In MACE, we ran MACE-MPA-0 calculations on 16 crystals that contain aluminium. The table holds the resulting formation energy, density and mean nearest-neighbour distance.

| crystal | structure | formation energy (eV/atom) | density (g/cm³) | mean nearest-neighbour distance (Å) |
|---|---|---|---|---|
| BaCaAl2Ga6 | C222 | -0.37 | 4.93 | 2.77 |
| Al6CoNiRu | P3m1 | -0.36 | 4.47 | 2.45 |
| La2LuAlO6 | Pm | -3.49 | 5.64 | 2.04 |
| Al3Ga4P3N4 | Cm | -0.57 | 4.11 | 2.04 |
| Sc2Al | P6_3/mmc | -0.35 | 3.04 | 2.91 |
| LiAlAg2 | P4/mmm | -0.19 | 6.44 | 2.75 |
| Al5Ni2IrRu2 | P4mm | -0.74 | 8.25 | 2.54 |
| YAlO3 | R-3c | -3.43 | 5.24 | 1.98 |
| AlGaO3 | Cm | -2.57 | 4.67 | 1.84 |
| AlIn2Sb2P | Imm2 | -0.17 | 4.88 | 2.64 |
| AlBiO3 | R32 | -2.03 | 7.55 | 2.04 |
| Al2W | P6_3/mmc | 0.37 | 7.67 | 2.52 |
| Al4Ga3Tl | R-3m | 0.15 | 5.66 | 2.98 |
| AlIn3As2N2 | P3m1 | -0.02 | 5.71 | 2.28 |
| Al3Ga2N5 | R-3m | -0.76 | 5.44 | 2.06 |
| NbAl10W | P312 | -0.21 | 4.90 | 2.74 |

The largest mean nearest-neighbour distance in the table belongs to Al4Ga3Tl and the smallest mean nearest-neighbour distance to AlGaO3. The mean nearest-neighbour distance and the formation energy tend to move together in this table, although not every pair of crystals follows the pattern. One exception is BaCaAl2Ga6, whose mean nearest-neighbour distance of 2.77 Å is larger than the 2.28 Å of AlIn3As2N2, whilst its formation energy, -0.37 eV/atom, is lower than -0.02 eV/atom. Compare La2LuAlO6 and Al3Ga2N5. Their mean nearest-neighbour distance is almost equal, at 2.04 Å and 2.06 Å, while the formation energy is -3.49 eV/atom for La2LuAlO6 and -0.76 eV/atom for Al3Ga2N5.